The table below lists the gap between filled and empty levels and maximum atomic spin moment of 7 point defects in crystals that contain oxygen, all calculated with r2SCAN in GPAW 26.7.0.

| crystal | crystal structure | defect | gap between filled and empty levels (eV) | max. spin moment of an atom (μB) |
|---|---|---|---|---|
| GeO2 | Pbcn | 12.5% Ag | 0.104 | 0.374 |
| Ba3MgNb2O9 | P-3m1 | 16.7% Ti | 0.000 | 0.062 |
| HfSn3O8 | Cmmm | Sn vacancy (site 2 of 2), cell of 23 atoms | 0.000 | 0.483 |
| SrTiO3 | I4/mcm | Co-doped, cell of 40 atoms | 0.000 | 3.261 |
| LuYTa2O8 | C2 | Hf-doped, cell of 24 atoms | 0.000 | 0.166 |
| SrAu2O4 | I4_1/a | Au interstitial, cell of 29 atoms | 0.052 | 0.160 |
| Si2GeSnO8 | P1 | B-doped, cell of 24 atoms | 0.667 | 0.374 |

Co-doped SrTiO3 stands out with the largest maximum atomic spin moment, 3.261 μB, whereas the smallest value, 0.062 μB, is found for Ba3MgNb2O9 with 16.7% Ti. No consistent trend links the gap between filled and empty levels to the maximum atomic spin moment in these data.